# Crystals with the wurtzite structure that contain arsenic compared by volume per atom, formation energy, lattice parameter c and density

The table lists the volume per atom, formation energy, lattice parameter c and density of 8 crystals with the wurtzite structure that contain arsenic, calculated with PET-MAD-S 1.6 in UPET 0.3.1.

```
crystal  volume per atom (Å³)  formation energy (eV/atom)   c (Å)  density (g/cm³)
BAs                    13.721                      -0.083  5.5689              5.2
WAs                    17.245                       0.494  8.7616             12.5
TaAs                   18.678                       0.091  9.0104             11.4
GaAs                   22.838                      -0.432  6.6065              5.3
AlAs                   22.946                      -0.607  6.5979              3.7
CdAs                   26.967                       0.130  7.7481              5.8
InAs                   28.414                      -0.374  7.0862              5.5
BiAs                   33.778                       0.194  6.1144              7.0
```

In most pairs of crystals, the one with the higher density also has the higher formation energy. TaAs and CdAs go against this tendency: TaAs has the higher density (11.4 g/cm³ against 5.8 g/cm³), yet its formation energy is lower (0.091 eV/atom against 0.130 eV/atom). The density ranges from 3.7 g/cm³ for AlAs to 12.5 g/cm³ for WAs.